The table below lists the densities of states near the Fermi level of 9 crystals that contain tantalum, which I calculated with rev-vdW-DF2 in VASP. The crystal structures had been relaxed beforehand with a different method, PBE+D3(BJ). The column with the mean atomic mass needs no calculation, since the formula already fixes it.

\begin{tabular}{lrr}
\hline
crystal & mean atomic mass (u) & DOS within 0.2 eV of the Fermi level (states/eV per atom) \\
\hline
TaSbP2I2 (P-6m2) & 103 & 0.463 \\
TaSbAs2I2 (P-6m2) & 118 & 0.757 \\
TaGaF5 (Immm) & 49 & 0.668 \\
TaSnSe4 (P2/m) & 103 & 0.428 \\
TaBi2SbI2 (P-6m2) & 162 & 0.698 \\
TaS2 (P6\_3/mmc) & 82 & 0.760 \\
HfTaSe4 (P2/m) & 113 & 0.352 \\
TaSe2 (CdI2 type) & 113 & 0.487 \\
TaS2 (CdI2 type) & 82 & 0.473 \\
\hline
\end{tabular}

At one end of the range in density of states near the Fermi level stands TaS2 (P6_3/mmc) with 0.760 states/eV per atom, at the other HfTaSe4 with 0.352 states/eV per atom. Here density of states near the Fermi level and mean atomic mass do not follow each other in any obvious way. The 3 crystals that contain selenium have a mean density of states near the Fermi level of 0.422 states/eV per atom, the others one of 0.636 states/eV per atom.